All values in the table were calculated with r2SCAN using GPAW. They cover the electron affinity, ionisation energy and band gap of 9 sheets that contain hafnium. The structures used here come from an earlier relaxation with PBEsol.

\begin{tabular}{lrrr}
\hline
crystal & electron affinity (eV) & ionisation energy (eV) & band gap (eV) \\
\hline
HfPtSe4 & 4.93 & 5.33 & 0.40 \\
Hf2TeSeS2 & 4.84 & 4.97 & 0.50 \\
HfSe2 & 4.95 & 5.77 & 0.83 \\
Zr2Hf2Se3S5 & 5.24 & 6.16 & 0.92 \\
ZrHf4TiS12 & 5.46 & 6.54 & 1.08 \\
Hf2Sn2Se5S3 & 5.10 & 6.26 & 1.16 \\
ZrHfSnS6 & 5.41 & 6.82 & 1.41 \\
ZrHfP2I2 & 4.33 & 5.75 & 1.42 \\
ZrHf2S6 & 5.19 & 6.65 & 1.47 \\
\hline
\end{tabular}

The band gap follows the ionisation energy in most cases: a higher ionisation energy, a larger band gap. ZrHf4TiS12 and ZrHfP2I2 do not follow this: ZrHf4TiS12 has the higher ionisation energy (6.54 eV against 5.75 eV), but its band gap is smaller (1.08 eV against 1.42 eV). Averaged over the 5 crystals that contain selenium, the band gap is 0.76 eV, against 1.34 eV for the rest. In the table, HfPtSe4 has the smallest band gap, 0.40 eV, and ZrHf2S6 the largest, 1.47 eV.